Calculated volume per atom, formation energy and density of crystals that contain titanium

With MACE-MPA-0 in MACE 0.3.16, the volume per atom, formation energy and density were calculated for 18 crystals that contain titanium. The table collects the results. Mean atomic masses are derived from the formulas and do not come from the calculations.

```
crystal            structure  volume per atom (Å³)  mean atomic mass (u)  formation energy (eV/atom)  density (g/cm³)
BaTiSe3     cubic perovskite                 25.91                    84                     −1.4202              5.4
TiSi3O8                  R3m                 18.97                    22                     −2.9799              1.9
HfTiGa2As2                C2                 16.67                    86                     −0.5046              8.6
Ti3Au                  Pm-3n                 16.48                    85                     −0.3560              8.6
ZrHfTi2Si4              Pmm2                 16.31                    60                     −0.5326              6.1
TiGaP                  P-62m                 15.18                    50                     −0.5475              5.4
MgTi6AlC2             P4/mmm                 14.77                    36                     −0.4767              4.1
Ba2HfTiO6               Amm2                 14.27                    60                     −3.3782              6.9
TiNb3Co8               P-4m2                 12.71                    67                     −0.1916              8.7
MgTi2ZnO6                 Cm                 12.01                    28                     −2.7618              3.9
TiTaCo9Mo               P4mm                 11.86                    71                     −0.1761             10.0
Zr3TiO8                 Pmm2                 11.52                    37                     −3.3590              5.4
ZrHf2TiN4                 Cm                 11.35                    69                     −1.7756             10.1
ZrHfTi2N4               Pmm2                 10.72                    53                     −1.6876              8.2
HfTi5N6                P-31m                 10.25                    42                     −1.5043              6.8
TiNbN2                  Imma                 10.23                    42                     −1.3678              6.8
MgTiO3                  Pnma                 10.14                    24                     −3.0255              3.9
HfTi3VN5                  Cm                  9.87                    44                     −1.6377              7.5
```

Of all entries, ZrHf2TiN4 has the highest density (10.1 g/cm³) and TiSi3O8 the lowest (1.9 g/cm³). Across the table, a higher density is mostly found in crystals whose mean atomic mass is higher. One exception is BaTiSe3: its mean atomic mass is higher than that of ZrHfTi2N4 (84 u against 53 u), yet its density is lower, at 5.4 g/cm³ against 8.2 g/cm³. Because density is mean atomic mass over volume per atom, BaTiSe3 can be less dense than ZrHfTi2N4 while having the heavier atoms. Each atom of BaTiSe3 occupies 25.91 Å³, whereas in ZrHfTi2N4 it occupies 10.72 Å³. Averaged over the 3 crystals that contain magnesium, the density is 4.0 g/cm³, against 7.1 g/cm³ for the rest.